The table lists minimum optical phonon frequency, minimum direct gap and elastic constant C13 for 10 crystals of three elements. All values were calculated with PBEsol in GPAW.

| crystal | min. optical phonon at Γ (cm⁻¹) | minimum direct gap (eV) | C13 (GPa) |
|---|---|---|---|
| CuAgCl2 (P-4m2) | 27 | 0.29 | 51 |
| Cs5Sr2Sb3 (I4/mmm) | 24 | 0.38 | 9 |
| Rb4HgP2 (R-3m) | 39 | 0.93 | 8 |
| Zn5Te4Se (I-4) | 64 | 1.19 | 41 |
| Si2PbC3 (P3m1) | 104 | 1.23 | 64 |
| Zn2SeS (P-4m2) | 78 | 1.57 | 59 |
| ScInO3 (P3m1) | 135 | 2.23 | 103 |
| RbAgCl2 (P-3m1) | 55 | 2.49 | 24 |
| ZnBeS2 (P3m1) | 108 | 3.15 | 46 |
| MgSiN2 (I-42d) | 292 | 3.55 | 156 |

Minimum optical phonon frequency and elastic constant C13 tend to go together. Where the minimum optical phonon frequency is higher, the elastic constant C13 is usually higher too. Zn5Te4Se and CuAgCl2 are one exception. The minimum optical phonon frequency of Zn5Te4Se is higher (64 cm⁻¹ against 27 cm⁻¹). But its elastic constant C13 is lower (41 GPa against 51 GPa). MgSiN2 has the highest elastic constant C13, at 156 GPa. Rb4HgP2 has the lowest, at 8 GPa.